# Densities of crystals that contain nickel

The table below gives densities for 11 crystals that contain nickel, calculated with LDA using SIESTA. Unlike the other columns, the mean atomic mass does not come from the calculations but from the formula of each crystal. With LDA, the calculated volumes are usually slightly smaller than measured values, and the densities correspondingly slightly too high.

| crystal | density (g/cm³) | mean atomic mass (u) |
|---|---|---|
| Ni5AuSn6 (R-3) | 9.621 | 100.22 |
| Hf3NiSi4 (Pm) | 9.530 | 88.31 |
| Ni4CuAgSn2 (P4/mmm) | 10.115 | 80.45 |
| TiNiSn (half-Heusler) | 7.561 | 75.09 |
| InNi6Sn (P-6m2) | 9.982 | 73.21 |
| NbNi3 (Pmmn) | 9.639 | 67.25 |
| NiGe (Pnma) | 8.491 | 65.66 |
| NiSiGe (P4/nmm) | 6.347 | 53.14 |
| NiSi (P2_13) | 6.609 | 43.39 |
| AlNi (C2/m) | 6.029 | 42.84 |
| Co2Ni2RuSi10 (R3m) | 5.296 | 41.14 |

- As a rule, the density is higher where the mean atomic mass is higher. This is a tendency, not a strict law.
- Hf3NiSi4 and InNi6Sn go against this tendency. Hf3NiSi4 has the higher mean atomic mass of the two (88.31 u against 73.21 u), yet its density (9.530 g/cm³) is lower than that of InNi6Sn (9.982 g/cm³).
- The lower density of Hf3NiSi4 comes from the space its atoms occupy. Its volume per atom is 15.39 Å³, while for InNi6Sn it is 12.18 Å³, and this outweighs the heavier atoms of Hf3NiSi4.
- Ni5AuSn6 and Ni4CuAgSn2 also go against the tendency. The mean atomic mass of Ni5AuSn6 is 100.22 u and that of Ni4CuAgSn2 is 80.45 u, while their densities are 9.621 g/cm³ and 10.115 g/cm³, so the density of Ni5AuSn6 is lower.
- Although its atoms are heavier, Ni5AuSn6 is the less dense of the two. This is because the volume per atom of Ni5AuSn6 is 17.30 Å³, compared with 13.21 Å³ for Ni4CuAgSn2.
- The highest density here is that of Ni4CuAgSn2, 10.115 g/cm³, and the lowest is that of Co2Ni2RuSi10, 5.296 g/cm³.